The table gives lattice parameter b, band gap and lattice parameter c for 7 crystals of space group C222, calculated with r2SCAN+D3(BJ) in the unnamed plane-wave code. Unlike the other columns, mean atomic mass is taken from the formula, not calculated.

| crystal | b (Å) | band gap (eV) | mean atomic mass (u) | c (Å) |
|---|---|---|---|---|
| AuSn2Bi2 | 12.49 | 0.00 | 170 | 6.681 |
| AuSn2Sb2 | 12.30 | 0.00 | 136 | 6.603 |
| W2MoSi6 | 7.90 | 0.00 | 70 | 6.570 |
| In2AuSn2 | 11.79 | 0.00 | 133 | 6.365 |
| Si2GeO6 | 8.99 | 5.45 | 25 | 5.644 |
| ZrHf2TiO8 | 10.34 | 3.44 | 52 | 5.573 |
| ZrTiGe2O8 | 9.88 | 3.20 | 34 | 5.313 |

At the ends of the lattice parameter b range stand W2MoSi6, with 7.90 Å, and AuSn2Bi2, with 12.49 Å. A higher mean atomic mass tends to go with a larger lattice parameter b, though not without exceptions. The tendency fails for W2MoSi6 and ZrTiGe2O8: mean atomic mass 70 u against 34 u, lattice parameter b 7.90 Å against 9.88 Å. The crystal with the higher mean atomic mass, W2MoSi6, has the smaller lattice parameter b.